Shear modulus, bulk modulus and c-axis product of resistivity and mean free path for a set of crystals of space group P-3m1

This table contains the shear modulus, bulk modulus and c-axis product of resistivity and mean free path of 8 crystals of space group P-3m1. All values were obtained from calculations with PBEsol in GPAW 26.7.0.

| crystal | shear modulus (GPa) | bulk modulus (GPa) | c-axis product of resistivity and mean free path (×10⁻¹⁶ Ω m²) |
|---|---|---|---|
| AlCu2Ag | 43.81 | 129.03 | 11.29 |
| AlCu2Ru | 72.87 | 178.63 | 10.01 |
| HfTa2C3 | 225.99 | 314.80 | 10.92 |
| NbMo2 | 104.88 | 246.19 | 6.46 |
| AlCu2Pt | 67.72 | 170.96 | 17.56 |
| TiTaN2 | 216.18 | 313.55 | 14.60 |
| TaMo2 | 107.27 | 255.65 | 6.89 |
| TaNbC | 115.53 | 253.30 | 26.53 |

Of the crystals in the table, TaNbC has the largest c-axis product of resistivity and mean free path (26.53 ×10⁻¹⁶ Ω m²) and NbMo2 the smallest (6.46 ×10⁻¹⁶ Ω m²). Within this table, the c-axis product of resistivity and mean free path and the bulk modulus show no clear relation to each other.